Calculations with PBE in VASP 6.6.1 yield the maximum atomic spin moment and work function of 6 sheets that contain cadmium, which the table collects.

| crystal | max. spin moment of an atom (μB) | work function (eV) |
|---|---|---|
| Cd2FeCoBr8 | 3.560 | 5.61 |
| CdNi3O4 | 1.073 | 4.53 |
| CdFeBr4 | 3.491 | 5.39 |
| CdNiO2 | 1.250 | 4.63 |
| CdCuBr4 | 0.448 | 6.43 |
| CdCoBr4 | 2.472 | 6.04 |

The work function does not follow the maximum atomic spin moment in any recognisable way within this table.